I calculated the formation energy and mean nearest-neighbour distance of 11 crystals of space group Fm-3m with PBEsol, using GPAW 26.7.0, and put the results in the table below.

```
crystal	formation energy (eV/atom)	mean nearest-neighbour distance (Å)
ZrGa12	0.31	2.4671
Ta3W	-0.04	2.8103
TiW3	-0.07	2.7215
Rb2MgZnH6	-0.16	2.1027
FeCo8S8	-0.60	2.1211
Rb2SnI6	-1.09	3.1294
SrIrPb2O6	-1.23	2.1477
Ba6GeSnO2	-1.38	2.9118
TiTaGe2O6	-1.95	2.1114
Cs2RbAgF6	-2.09	2.3790
BaTi2SnO6	-2.72	2.1353
```

I can't see any clear relation between the mean nearest-neighbour distance and the formation energy in this table. I find almost equal mean nearest-neighbour distance values for FeCo8S8 and TiTaGe2O6, 2.1211 Å and 2.1114 Å, but a clear gap in the formation energy, -0.60 eV/atom against -1.95 eV/atom. The formation energy ranges from -2.72 eV/atom for BaTi2SnO6 up to 0.31 eV/atom for ZrGa12. The mean formation energy is -1.82 eV/atom among the 4 crystals that contain oxygen, against -0.53 eV/atom among those that don't.

These results don't settle whether each crystal can be made, and some of them are purely hypothetical.